Calculated values of maximum gap near the Fermi level, distance to the site's neighbours and change in volume per atom for 6 point defects in crystals that contain nitrogen follow. Method: LDA, program: Quantum ESPRESSO.

<table>
<tr><th>crystal</th><th>crystal structure</th><th>defect</th><th>max. gap near the Fermi level (eV)</th><th>mean distance to neighbours (Å)</th><th>change in volume (%)</th></tr>
<tr><td>NaCNO</td><td>R3m</td><td>Li-doped, cell of 32 atoms</td><td>4.26</td><td>2.2268</td><td>−3.00</td></tr>
<tr><td>ScInN2</td><td>Pmmn</td><td>25% Mg</td><td>2.06</td><td>2.2524</td><td>−0.68</td></tr>
<tr><td>Sc2InN3</td><td>P-3m1</td><td>4.17% O</td><td>0.36</td><td>2.3269</td><td>−0.11</td></tr>
<tr><td>ScAlInN3</td><td>P3m1</td><td>O-doped, cell of 24 atoms</td><td>1.72</td><td>2.2005</td><td>−0.02</td></tr>
<tr><td>YScAlN3</td><td>P3m1</td><td>Pb-doped, cell of 24 atoms</td><td>0.32</td><td>2.4021</td><td>0.50</td></tr>
<tr><td>AlN</td><td>wurtzite</td><td>As-doped, cell of 36 atoms</td><td>2.84</td><td>2.2419</td><td>4.75</td></tr>
</table>

As a rule, the entries with larger distances to the site's neighbours show smaller maximum gaps near the Fermi level. Counterexample: As-doped AlN, distance to the site's neighbours 2.2419 Å, maximum gap near the Fermi level 2.84 eV, against O-doped ScAlInN3, distance to the site's neighbours 2.2005 Å, maximum gap near the Fermi level 1.72 eV. The distance to the site's neighbours is larger for As-doped AlN, the maximum gap near the Fermi level larger. Pb-doped YScAlN3 has the largest distance to the site's neighbours in the table, 2.4021 Å, and O-doped ScAlInN3 the smallest, 2.2005 Å.